### Sheets that contain sulfur compared by layer spacing, energy above the bulk and mean nearest-neighbour distance

This brief covers 8 sheets that contain sulfur. For each, it gives layer spacing, energy above the bulk and mean nearest-neighbour distance. The values come from MACE-MPA-0+D3(BJ) calculations run in MACE 0.3.16.

| crystal | form | layer spacing (Å) | energy above the bulk (J/m²) | mean nearest-neighbour distance (Å) |
|---|---|---|---|---|
| SiSeS | 2 layers | 5.965 | 0.4 | 2.3553 |
| WMoSeS3 | 2 layers | 6.258 | 0.5 | 2.4242 |
| W3Se2S4 | 4 layers | 6.248 | 0.5 | 2.4350 |
| Mo3Se2S4 | 2 layers | 6.287 | 0.6 | 2.4353 |
| HfTiS4 | 2 layers | 5.688 | 0.4 | 2.4545 |
| InS | 2 layers | 8.301 | 0.3 | 2.5349 |
| In6Te2Se3S | 2 layers | 8.704 | 0.3 | 2.6654 |
| Sb2Te2S | 3 layers | 9.440 | 0.5 | 2.9040 |

The trend is positive. A larger layer spacing usually comes with a larger mean nearest-neighbour distance. The trend fails for WMoSeS3 and HfTiS4. By layer spacing, WMoSeS3 is ahead: 6.258 Å against 5.688 Å. By mean nearest-neighbour distance, the result is smaller for WMoSeS3: 2.4242 Å against 2.4545 Å.